The table below holds calculated values of formation energy and volume per atom for 13 crystals of space group R3m that contain carbon. All of them come from PBE runs in VASP 6.6.1.

| crystal | formation energy (eV/atom) | volume per atom (Å³) |
|---|---|---|
| GeSnC8 | 1.1035 | 8.86 |
| Si2C3 | 0.4457 | 9.84 |
| Si2GeSn2C3 | 0.3824 | 15.93 |
| SnGeSiC | 0.3671 | 19.02 |
| Si7Ge3C4 | 0.3011 | 14.18 |
| Si6Ge3PbC4 | 0.1819 | 15.15 |
| Al4SiC2 | 0.1817 | 14.25 |
| NbSiC2 | 0.0909 | 12.40 |
| ZrSi6Ge3C4 | 0.0854 | 14.85 |
| TaSiC2 | 0.0613 | 12.43 |
| VSiC2 | 0.0541 | 11.06 |
| NbSi7C8 | −0.1612 | 10.97 |
| TiSi4C5 | −0.1998 | 11.02 |

TiSi4C5 shows the lowest formation energy, −0.1998 eV/atom, and GeSnC8 the highest, 1.1035 eV/atom. Across these crystals, the volume per atom does not follow the formation energy in any clear way. The formation energy does not change in one direction along VSiC2 0.0541 eV/atom, NbSiC2 0.0909 eV/atom, TaSiC2 0.0613 eV/atom, even though only one element descends its group. The mean formation energy is 0.6177 eV/atom for the 3 crystals that contain tin and 0.1041 eV/atom for all others.